# Crystals that contain phosphorus and their calculated volume per atom and band gap

Listed here are 15 crystals that contain phosphorus with their volume per atom and band gap, calculated at the r2SCAN+D3(BJ)-ATM level using the unnamed code. The column of mean atomic masses is derived from the formulas alone.

| crystal | mean atomic mass (u) | volume per atom (Å³) | band gap (eV) |
|---|---|---|---|
| Ga8SbP7 (F-43m) | 56 | 21.015 | 1.2 |
| SrCaZn4P4 (C2/m) | 51 | 19.484 | 1.1 |
| Al2AsP (Pmn2_1) | 40 | 21.455 | 1.7 |
| AlP (zinc blende) | 29 | 20.353 | 1.9 |
| MgCdSi2P4 (I-4) | 40 | 20.804 | 1.7 |
| InP (wurtzite) | 73 | 25.477 | 1.2 |
| ZrHfP2I2 (Pm) | 98 | 27.906 | 1.9 |
| AlP (wurtzite) | 29 | 20.360 | 2.3 |
| AlIn3P4 (P-43m) | 62 | 24.053 | 1.8 |
| In7As6P (R3) | 92 | 27.752 | 0.3 |
| In2PN (P-4m2) | 69 | 20.044 | 0.0 |
| In4SbAsP2 (Pmm2) | 90 | 28.267 | 0.2 |
| In3AsP2 (Imm2) | 80 | 26.338 | 0.7 |
| MgGeP2 (I-42d) | 40 | 21.811 | 1.7 |
| CdSiP2 (I-42d) | 51 | 21.003 | 1.6 |

The volume per atom ranges from 19.484 Å³ for SrCaZn4P4 to 28.267 Å³ for In4SbAsP2. Crystals with a larger volume per atom mostly have a higher mean atomic mass as well. Compared with In2PN, Al2AsP has a larger volume per atom, 21.455 Å³ against 20.044 Å³. Its mean atomic mass, however, is lower: 40 u for Al2AsP and 69 u for In2PN. AlP (wurtzite) and SrCaZn4P4 form another exception. In my results the volume per atom of AlP (wurtzite) is 20.360 Å³ and that of SrCaZn4P4 is 19.484 Å³, making it the larger volume per atom of the two. The mean atomic mass of AlP (wurtzite), however, is 29 u, which is lower than the 51 u found for SrCaZn4P4. The 4 crystals that contain arsenic have a mean volume per atom of 25.953 Å³, and the others one of 22.028 Å³.